Crystals that contain oxygen and their birefringence, volume per atom and band gap

We calculated the birefringence, volume per atom and band gap of 7 crystals that contain oxygen with r2SCAN, using the unnamed plane-wave code, and collected the results in the table.

| crystal | birefringence, extraordinary less ordinary index | volume per atom (Å³) | band gap (eV) |
|---|---|---|---|
| BaO (rock salt) | 0.00 | 21.30 | 2.4 |
| ThO2 (I4_1/amd) | 0.06 | 19.79 | 3.5 |
| LaInO3 (R-3c) | -0.12 | 14.08 | 3.6 |
| HfTiO4 (I4_1md) | 0.16 | 11.48 | 2.8 |
| CaTiO3 (R3c) | -0.09 | 11.34 | 3.2 |
| Mg2SiO4 (spinel) | 0.00 | 9.36 | 6.0 |
| CO2 (P6_222) | 0.00 | 8.02 | 7.1 |

There is a clear tendency in the table. Crystals whose volume per atom is larger usually have a band gap that is smaller. One pair that goes against it is ThO2 (volume per atom 19.79 Å³, band gap 3.5 eV) and HfTiO4 (volume per atom 11.48 Å³, band gap 2.8 eV). ThO2 has the larger volume per atom, yet its band gap is larger. CO2 has the largest band gap, 7.1 eV, and BaO the smallest, 2.4 eV.